**Work function and density of states near the Fermi level computed for films that contain silicon**

For 11 films that contain silicon, the table reports work function and density of states near the Fermi level as obtained from calculations with r2SCAN. These calculations were carried out in GPAW. The geometries used here come from an earlier relaxation with PBE.

| crystal | crystal structure | film | work function (eV) | DOS within 0.2 eV of the Fermi level (states/eV per atom) |
|---|---|---|---|---|
| Nb3W3Si8As4(010) | – | 12 Å, As at the surface | 4.85 | 0.348 |
| ZrSi2(001) | Cmcm | 9.2 Å | 4.35 | 0.366 |
| Pd2SiGe(100) | Pmn2_1 | 5.2 Å | 4.60 | 0.367 |
| Ni4Si3Ge(001) | – | 11 Å, Ge at the surface | 4.63 | 0.368 |
| W2MoSi6(001) | Fmmm | 13.7 Å | 4.26 | 0.373 |
| Ni2RuSi6(100) | I4/mmm | 3.9 Å | 4.51 | 0.402 |
| WMoSi4(100) | Cmmm | 9.1 Å | 4.26 | 0.426 |
| TiSi(100) | Pnma | 13.1 Å | 2.92 | 0.474 |
| W3SiGe5(010) | Fmm2 | 7.1 Å | 4.42 | 0.589 |
| MoSiGe(001) | Cmcm | 7.0 Å | 4.27 | 0.671 |
| TaSi2(0001) | P6_422 | 6.6 Å | 4.21 | 0.808 |

Where the work function is larger, the density of states near the Fermi level is usually lower. W3SiGe5(010) runs against this tendency when compared with W2MoSi6(001). Its work function is larger, with 4.42 eV as opposed to 4.26 eV. Its density of states near the Fermi level, however, is higher, with 0.589 states/eV per atom as opposed to 0.373 states/eV per atom.